Using UPET 0.3.1 at the PET-OMat-S level, the minimum optical phonon frequency, longitudinal speed of sound and shear modulus were obtained for 13 crystals of space group Pmm2. They are listed below.

```
crystal	min. optical phonon at Γ (cm⁻¹)	longitudinal speed of sound (km/s)	shear modulus (GPa)
TiNb3N4	179	8.215	153.99
Ta3VP4	115	5.999	119.83
Nb3VP4	149	7.290	111.96
CoCuRu2	116	5.570	95.07
Mn2CoNi4Pt	119	5.194	89.08
Co3Ni2Pt3	53	4.465	87.71
MnCo2Ni	144	5.255	85.03
Ti3TaSi4	102	6.444	76.81
TiTaPb2O6	13	5.162	73.02
MnCo2Pt	111	4.347	65.64
NiCuAuPt	81	4.037	56.47
Si3Sn4Pb	30	3.696	20.45
Ga2In2Bi3As	21	2.998	17.54
```

On the whole, the longitudinal speed of sound is higher where the shear modulus is higher. The tendency does not hold for Mn2CoNi4Pt and Ti3TaSi4. Although Mn2CoNi4Pt has the higher shear modulus of the two (89.08 GPa, 76.81 GPa), its longitudinal speed of sound of 5.194 km/s is lower than the 6.444 km/s of Ti3TaSi4. The extremes of shear modulus are TiNb3N4 with 153.99 GPa and Ga2In2Bi3As with 17.54 GPa.